Computed defect formation energy and maximum gap near the Fermi level for point defects in crystals that contain niobium

This table contains defect formation energy and maximum gap near the Fermi level of 9 point defects in crystals that contain niobium, computed at the PBEsol level with Quantum ESPRESSO.

| crystal | crystal structure | defect | defect formation energy (eV) | max. gap near the Fermi level (eV) |
|---|---|---|---|---|
| Na2TaNbO6 | R-3 | Na-on-Ta antisite, cell of 40 atoms | 14.3 | 2.101 |
| YNbGe2O8 | I-4 | Ge vacancy (site 2 of 2), cell of 23 atoms | 10.6 | 2.231 |
| Ba4Nb2O9 | P6_3/m | Ba vacancy (site 3 of 3), cell of 29 atoms | 8.6 | 4.002 |
| Li2NbBiO6 | R3 | Bi vacancy, cell of 39 atoms | 8.5 | 0.812 |
| NbPO5 | P4/nmm | O vacancy (next to 1 Nb), cell of 27 atoms | 5.9 | 2.935 |
| YNbO4 | P2/c | Y-on-Nb antisite, cell of 24 atoms | 3.8 | 3.526 |
| Nb4Co4Sn3Pb | P-43m | Co vacancy, cell of 23 atoms | 2.8 | 0.652 |
| HfNb2O6 | P4_2/mnm | Nb vacancy, cell of 35 atoms | 2.0 | 1.921 |
| Y2TaNbO8 | C2 | H interstitial, cell of 25 atoms | 1.5 | 3.234 |

Of the listed crystals, the Ba vacancy in Ba4Nb2O9 has the largest maximum gap near the Fermi level, at 4.002 eV, and the Co vacancy in Nb4Co4Sn3Pb the smallest, at 0.652 eV. The defect formation energy and the maximum gap near the Fermi level do not appear to be related in any clear way here. Values of maximum gap near the Fermi level of 4.002 eV for the Ba vacancy in Ba4Nb2O9 and 0.812 eV for the Bi vacancy in Li2NbBiO6 are found, despite nearly equal values of defect formation energy of 8.6 eV and 8.5 eV. Defect energies are given for neutral defects, with atoms exchanged with the pure elements.